Table of band gaps for crystals that contain gallium

The calculations used r2SCAN as implemented in VASP. They were carried out for 20 crystals that contain gallium. The table gives the resulting band gaps. Before these calculations, all structures were relaxed with PBEsol. The column of mean atomic mass was not calculated. It is derived from each formula.

```
crystal	structure	band gap (eV)	mean atomic mass (u)
LuGaN2	P4/mmm	0.00	68
GaIn3As2N2	P3m1	0.00	74
LaMnGa2	P4/mmm	0.00	83
GaSb	P4/mmm	0.00	96
Al3GaBi4	P-43m	0.00	123
Al4Ga3As2N5	R3m	0.00	38
GaInAs2	Pm	0.27	84
Ga5InAs5P	P3m1	0.51	72
GaInN2	R3m	0.54	53
Ga2In2As3P	Pm	0.58	78
AlGa2InAs2P2	Pm	1.29	62
AlGa2In2N5	Imm2	1.30	47
Ga5CuS8	P-42m	1.34	48
GaInP2	P-4m2	1.42	62
AlGa3As2P2	P-4m2	1.63	56
Zn2Ga2O5	P6_3/mmc	1.66	39
AlGaCu2O4	P-3m1	1.71	36
Al5GaAs6	Pmm2	1.77	55
Sc2GaInO6	P-3m1	2.75	37
MgAlGaO4	Imma	4.70	26
```

Crystals with a larger band gap mostly have a lower mean atomic mass. AlGa2InAs2P2 does not fit this pattern when set beside Al4Ga3As2N5. Its band gap is larger, 1.29 eV against 0.00 eV. Its mean atomic mass is higher, 62 u against 38 u. The mean band gap is 2.71 eV for the 4 crystals that contain oxygen. For the rest it is 0.67 eV.